**Crystals of space group I4/m: volume per atom and formation energy**

Listed: 6 crystals of space group I4/m, with their volume per atom and formation energy from PBE calculations in VASP. The mean atomic mass follows directly from the formula and was not calculated.

| crystal | volume per atom (Å³) | formation energy (eV/atom) | mean atomic mass (u) |
|---|---|---|---|
| Nb5Ni4P4 | 13.57 | −0.86 | 63.3 |
| Ta5Ni4P4 | 13.42 | −0.79 | 97.2 |
| Nb5Ni4Si4 | 14.12 | −0.66 | 62.4 |
| NaNd4Fe10As10 | 16.64 | −0.56 | 76.3 |
| V9FeC6 | 9.32 | −0.33 | 36.6 |
| Sb4N5 | 15.36 | 0.84 | 61.9 |

The formation energy is highest for Sb4N5 (0.84 eV/atom) and lowest for Nb5Ni4P4 (−0.86 eV/atom). The formation energy tends to be lower where the mean atomic mass is higher. This does not hold for Ta5Ni4P4 and Nb5Ni4P4. The mean atomic mass of Ta5Ni4P4, 97.2 u, exceeds the 63.3 u of Nb5Ni4P4, but the formation energy of Ta5Ni4P4 is higher: −0.79 eV/atom against −0.86 eV/atom. For the 3 crystals that contain nickel, the formation energy averages −0.77 eV/atom. For the remaining crystals it averages −0.02 eV/atom.

With PBE, volumes tend to come out slightly large, which makes the densities slightly too low.